### Maximum atomic spin moment and volume per atom for a set of crystals of space group P-3m1 that contain oxygen

VASP calculations with PBE gave the maximum atomic spin moment and volume per atom of the 15 crystals of space group P-3m1 that contain oxygen in the table.

```
crystal    max. spin moment of an atom (μB)  volume per atom (Å³)
GaInFe2O6                               3.6                 11.42
Ba2MnSnO6                               2.8                 15.88
Cu2HgSiO4                               0.2                 12.64
ScCrAu2O4                               2.9                 13.23
ZnCu2SiO4                               0.1                 11.13
Sr2MnSnO6                               2.7                 14.60
YScTi2O6                                0.4                 12.32
Ce2SO2                                  0.9                 18.43
FeNi2O3                                 3.7                  9.68
Nd2SeO2                                 2.9                 19.33
Nd2SO2                                  2.8                 18.39
CdCu2SiO4                               0.2                 12.41
YScV2O6                                 1.5                 12.00
ScMnAu2O4                               3.8                 13.50
Eu2O3                                   6.1                 14.73
```

Nd2SeO2 has the largest volume per atom in the table (19.33 Å³), and FeNi2O3 has the smallest volume per atom (9.68 Å³). The table shows no clear relation between volume per atom and maximum atomic spin moment. With almost equal volumes per atom, 14.60 Å³ for Sr2MnSnO6 and 14.73 Å³ for Eu2O3, the two crystals still differ clearly in maximum atomic spin moment: 2.7 μB against 6.1 μB.